Films that contain selenium and their mean nearest-neighbour distance, ionisation energy, surface energy and band gap

In this section we compare 11 films that contain selenium. With PBEsol in VASP, we calculate their mean nearest-neighbour distance, ionisation energy, surface energy and band gap, which the table lists.

| crystal | crystal structure | film | mean nearest-neighbour distance (Å) | ionisation energy (eV) | surface energy (J/m²) | band gap (eV) |
|---|---|---|---|---|---|---|
| PbSe(001) | rock salt | 9.2 Å | 2.9610 | 4.45 | 0.290 | 0.68 |
| Pb3TeSe2(010) | P2_1/m | 4.4 Å | 2.8519 | 4.79 | 0.271 | 1.34 |
| HgSe(11-20) | wurtzite | 10.9 Å | 2.6150 | 5.35 | 0.167 | 0.51 |
| CdPbSeS(11-20) | R3m | 8.2 Å | 2.6024 | 4.88 | 0.381 | 1.23 |
| CdSe(11-20) | wurtzite | 10.8 Å | 2.5993 | 5.77 | 0.305 | 1.39 |
| Cd4Te2SeS(010) | Cm | 11.0 Å | 2.5981 | 5.43 | 0.264 | 1.17 |
| Cd4TeSeS2(010) | Cm | 8.6 Å | 2.5347 | 5.71 | 0.275 | 1.55 |
| ZnHgTeSe(11-20) | P3m1 | 10.8 Å | 2.5115 | 5.31 | 0.221 | 0.82 |
| Mg3HgSe2S2(11-20) | P3m1 | 6.2 Å | 2.4569 | 5.92 | 0.465 | 2.09 |
| Mg2ZnHgSe4(010) | Cm | 4.2 Å | 2.4477 | 6.06 | 0.307 | 2.34 |
| MgZnSe2(11-20) | P3m1 | 6.1 Å | 2.4321 | 5.97 | 0.425 | 2.49 |

At 0.465 J/m², the surface energy of Mg3HgSe2S2(11-20) is the highest surface energy in the table. The lowest surface energy belongs to HgSe(11-20), with 0.167 J/m². Crystals with a larger band gap tend to have a higher surface energy as well. The trend breaks for Cd4TeSeS2(010) and CdPbSeS(11-20). Although the band gap of Cd4TeSeS2(010) is larger (1.55 eV, compared with 1.23 eV for CdPbSeS(11-20)), the surface energy of Cd4TeSeS2(010) is lower (0.275 J/m², compared with 0.381 J/m²). The 3 crystals that contain magnesium have a mean surface energy of 0.399 J/m², while the others average 0.272 J/m².